## Ionisation energy and band gap for a set of films that contain arsenic

For this exercise we computed the ionisation energy and band gap of 11 films that contain arsenic with PBE, using GPAW, and collected the results in the following table. The structures entering these calculations come from an earlier relaxation with PBEsol.

| crystal | crystal structure | film | ionisation energy (eV) | band gap (eV) |
|---|---|---|---|---|
| AgAsO2(001) | C2 | 12.6 Å | 5.056 | 2.264 |
| Al2In3As2P3(010) | Cm | 4.1 Å | 5.362 | 1.876 |
| GaInAs2(11-20) | P3m1 | 8.3 Å | 5.112 | 1.270 |
| KMgAs(11-20) | P6_3mc | 4.5 Å | 2.833 | 0.971 |
| GaAs(110) | zinc blende | 16.0 Å | 4.804 | 0.928 |
| AlIn5As6(010) | Cm | 12.8 Å | 4.821 | 0.843 |
| AlGa4InAs2P4(010) | Cm | 17.8 Å | 5.093 | 0.833 |
| Al4GaAs5(100) | I-4 | 13.5 Å | 4.823 | 0.595 |
| Ga3SbAs2(010) | Imm2 | 18.5 Å | 4.529 | 0.563 |
| GaAlAs2(010) | Cm | 6.0 Å | 5.075 | 0.257 |
| Al3SbAsP(010) | Cm | 6.1 Å | 5.134 | 0.173 |

The band gap ranges from 0.173 eV for Al3SbAsP(010) up to 2.264 eV for AgAsO2(001). If you compare the band gap with the ionisation energy, you will not find a consistent pattern in this table.